### Results for crystals of three elements: effective electron mass and band gap

For 14 crystals of three elements, the effective electron mass and band gap given here were obtained from calculations with AK13, performed in VASP. The calculations rest on crystal structures obtained beforehand by relaxation with HSE06. The mean atomic mass follows from the formula of each compound and is included for reference, not as a calculated result.

\begin{tabular}{lrrrr}
\hline
crystal & structure & electron mass (mₑ) & band gap (eV) & mean atomic mass (u) \\
\hline
MgSiO3 & R-3 & 0.472 & 8.056 & 20.08 \\
CaSi2O5 & C2/c & 0.560 & 6.711 & 22.03 \\
HgPbS2 & P-4m2 & 0.435 & 1.426 & 117.98 \\
InAlN2 & P3m1 & 0.226 & 1.804 & 42.45 \\
GaAlN2 & P3m1 & 0.285 & 3.856 & 31.18 \\
CaSn2O5 & C2/c & 0.427 & 2.888 & 44.69 \\
InAlSb2 & P3m1 & 0.101 & 1.149 & 96.33 \\
CaPb2O5 & C2/c & 0.362 & 1.175 & 66.81 \\
CaGe2O5 & C2/c & 0.440 & 3.837 & 33.17 \\
GaBiO3 & Cm & 0.511 & 3.554 & 65.34 \\
ZnGeO3 & R-3 & 0.296 & 3.520 & 37.20 \\
HgPbTe2 & P-4m2 & 0.291 & 0.633 & 165.75 \\
MgSiO3 & Cmcm & 0.444 & 6.577 & 20.08 \\
AlInAs2 & P3m1 & 0.135 & 1.646 & 72.91 \\
\hline
\end{tabular}

Crystals with a larger band gap generally have a lower mean atomic mass, although the relation is not strict. A counterexample is provided by GaBiO3 and InAlN2. With a band gap of 3.554 eV, GaBiO3 exceeds the 1.804 eV of InAlN2 in this respect, yet its mean atomic mass is higher: 65.34 u, as opposed to 42.45 u for InAlN2. In the series CaSi2O5 6.711 eV, CaGe2O5 3.837 eV, CaSn2O5 2.888 eV, CaPb2O5 1.175 eV, a single element is replaced by the next one down its group of the periodic table, and the band gap falls at each step. The band gap ranges from 0.633 eV for HgPbTe2 to 8.056 eV for MgSiO3 (R-3). Taken as a group, the 3 crystals that contain silicon reach a mean band gap of 7.115 eV. The mean for the rest of the table is 2.317 eV.